The table below lists the maximum gap near the Fermi level and defect formation energy of 7 point defects in crystals that contain silver, which we calculate with PBE in SIESTA 5.4.2.

```
crystal     crystal structure                                               defect  max. gap near the Fermi level (eV)  defect formation energy (eV)
TaAgO3                   R-3c                  Ta-on-Ag antisite, cell of 30 atoms                                0.87                          0.69
Al2CuAgO4               P-6m2                     O interstitial, cell of 33 atoms                                0.42                          0.83
GaAgSbCl                  R3m                    Ag interstitial, cell of 29 atoms                                0.28                          1.45
LiTaNbAgO6                 C2                    Nb interstitial, cell of 31 atoms                                1.18                          1.69
Zn2InAgSe4                 Cm                         In vacancy, cell of 31 atoms                                0.49                          2.52
LiAgO                   P-42m  O vacancy (next to 2 Ag and 2 Li), cell of 23 atoms                                1.34                          2.61
ScAgO2               P6_3/mmc                         Sc vacancy, cell of 31 atoms                                1.91                         12.61
```

In most cases, a larger maximum gap near the Fermi level goes together with a higher defect formation energy. Compare the Ta-on-Ag antisite in TaAgO3 with the Ag interstitial in GaAgSbCl: the Ta-on-Ag antisite in TaAgO3 has the larger maximum gap near the Fermi level, 0.87 eV against 0.28 eV, while its defect formation energy of 0.69 eV is lower than the 1.45 eV of the Ag interstitial in GaAgSbCl. The Sc vacancy in ScAgO2 shows the highest defect formation energy in the table, at 12.61 eV, while the Ta-on-Ag antisite in TaAgO3 has the lowest, at 0.69 eV.